Calculated defect formation energy and density of states near the Fermi level for point defects in crystals that contain gallium

This data set lists the defect formation energy and density of states near the Fermi level of 15 point defects in crystals that contain gallium, all calculated with PBE in Quantum ESPRESSO 7.5.

```
crystal      crystal structure                                                       defect  defect formation energy (eV)  DOS within 0.4 eV of the Fermi level (states/eV per atom)
Al5Ga2                    R-3m                             N interstitial, cell of 29 atoms                        -0.931                                                       0.37
GaInBAs3                  P3m1                          Ga-on-In antisite, cell of 24 atoms                        -0.629                                                       0.06
Zr6Ga2Pt                 P-62m                          Pt-on-Ga antisite, cell of 27 atoms                        -0.137                                                       1.11
AlGaAsN                    R3m                                  N vacancy, cell of 27 atoms                         0.452                                                       0.15
Ga4PN3                    P3m1                   Ga vacancy (site 2 of 4), cell of 31 atoms                         0.624                                                       0.10
GaInAsN                   P3m1                                  N vacancy, cell of 35 atoms                         0.931                                                       0.16
AlGa3AsN3                 P3m1                    N vacancy (site 3 of 3), cell of 31 atoms                         1.064                                                       0.19
CaGa2GeTe               P6_3mc  Ge-on-Ga antisite (next to 1 Ga and 3 Te), cell of 30 atoms                         1.072                                                       0.15
Ga2SbP                    P3m1                           Ga-on-P antisite, cell of 36 atoms                         1.196                                                       0.18
Al5GaAs5P                 P3m1                   Al vacancy (site 5 of 5), cell of 35 atoms                         1.255                                                       0.36
GaIn3Pt2                 P-4m2                   In vacancy (site 2 of 3), cell of 23 atoms                         1.369                                                       0.42
Ga3Sb2As                  P3m1                            Cu interstitial, cell of 25 atoms                         1.475                                                       0.13
Sc3Ga8Au3                 Immm                  Sc vacancy (18-fold site), cell of 27 atoms                         1.734                                                       0.37
Ga4In2As3N3               P3m1                   Ga vacancy (site 4 of 4), cell of 35 atoms                         1.825                                                       0.24
AlGaIn2Sb4                P3m1                   In vacancy (site 2 of 2), cell of 31 atoms                         2.026                                                       0.28
```

Of all crystals in the table, the Pt-on-Ga antisite in Zr6Ga2Pt has the highest density of states near the Fermi level (1.11 states/eV per atom) and the Ga-on-In antisite in GaInBAs3 the lowest (0.06 states/eV per atom). Comparing the density of states near the Fermi level with the defect formation energy across the table, no clear pattern appears.

Defect energies are given for neutral defects, with atoms exchanged with the pure elements.